### Crystals that contain copper: calculated bulk modulus and mean nearest-neighbour distance

Listed below are 9 crystals that contain copper together with their bulk modulus and mean nearest-neighbour distance. These values were obtained from LDA calculations in CP2K.

| crystal | structure | bulk modulus (GPa) | mean nearest-neighbour distance (Å) |
|---|---|---|---|
| CuSnO2 | I4mm | 101.4 | 2.03 |
| CuO | I4/mmm | 223.6 | 2.07 |
| CuAsPCl | P3m1 | 52.4 | 2.44 |
| Tl5CuSe8 | P-42m | 31.7 | 2.56 |
| AlCuAg | P3m1 | 130.4 | 2.57 |
| CuTe | NiAs type | 93.5 | 2.68 |
| CuTe | rock salt | 91.5 | 2.69 |
| Cu3Ag3Sn2 | Pmm2 | 118.3 | 2.71 |
| YCu2Pb | Heusler | 95.3 | 2.84 |

From these data, no systematic connection between mean nearest-neighbour distance and bulk modulus can be identified.